### Computed lattice parameter a and formation energy for a set of crystals of space group Imm2 that contain germanium

In what follows, 7 crystals of space group Imm2 that contain germanium are compared by their lattice parameter a and formation energy, all calculated with SCAN in VASP.

| crystal | a (Å) | formation energy (eV/atom) |
|---|---|---|
| Ge9Pb | 4.09 | 0.07 |
| Ge9Sn | 4.08 | 0.02 |
| Si4Ge5Sn | 3.99 | 0.06 |
| Si3GeSn2 | 4.09 | 0.14 |
| GeSn2Pb3 | 4.62 | 0.11 |
| Ge5SnPb4 | 4.45 | 0.18 |
| SiGe9 | 4.00 | 0.01 |

Across the table, the lattice parameter a is largest for GeSn2Pb3 (4.62 Å) and smallest for Si4Ge5Sn (3.99 Å). As a rule, the formation energy tends to be higher where the lattice parameter a is larger. For Ge9Sn, the lattice parameter a of 4.08 Å exceeds the 3.99 Å of Si4Ge5Sn, yet its formation energy is lower, 0.02 eV/atom against 0.06 eV/atom, contrary to the trend. Similar in lattice parameter a (4.08 Å and 4.09 Å), the crystals Ge9Sn and Si3GeSn2 nonetheless differ markedly in formation energy, at 0.02 eV/atom and 0.14 eV/atom. Averaged over the 3 crystals that contain lead, the lattice parameter a comes to 4.39 Å, while the others average 4.04 Å.